Computed minimum direct gaps across crystals that contain tellurium

Below are 17 crystals that contain tellurium with their minimum direct gaps, as calculated in GPAW 26.7.0 with LDA. All geometries were relaxed with rev-vdW-DF2 beforehand. The mean atomic mass in the table comes straight from the formula, not from the calculations.

```
crystal            mean atomic mass (u)  minimum direct gap (eV)
YInGe2Te5 (P3m1)                  109.7                     0.69
Mo2TeS3 (Pmn2_1)                   69.3                     0.64
W3MoTe2Se6 (Pm)                   114.7                     0.97
GeSnTeSe (Pmc2_1)                  99.5                     0.61
WTe2 (R3m)                        146.3                     1.07
Ge2Sn2Te3Se (Pm)                  105.6                     0.36
SnPbTeS (Amm2)                    121.4                     0.51
Sn3Pb5TeSe7 (Pm)                  129.5                     0.24
SnPb2Te2Se (P3m1)                 144.5                     0.27
MgGeTeSe (P-6m2)                   75.9                     0.85
Mo4Te7Se (P3m1)                   113.0                     0.68
W4Te7S (Cm)                       138.4                     0.80
FeTe2C2N2 (C2/m)                   51.9                     0.63
Mo2TeSeS2 (P3m1)                   77.1                     1.21
Sn4TeSeS2 (Pmm2)                   93.2                     0.32
W2Mo2Te5S3 (Pm)                   107.8                     0.32
WMo3Te8 (Pmm2)                    124.4                     0.80
```

In terms of minimum direct gap, Sn3Pb5TeSe7 sits at the low end with 0.24 eV and Mo2TeSeS2 at the high end with 1.21 eV. We see no clear connection between the mean atomic mass and the minimum direct gap here. Looking at the 6 crystals that contain tin, their minimum direct gap averages 0.39 eV. The other crystals average 0.79 eV. Compare WTe2 and SnPb2Te2Se. Their mean atomic masses are close, 146.3 u and 144.5 u, while their minimum direct gaps are clearly apart, 1.07 eV and 0.27 eV.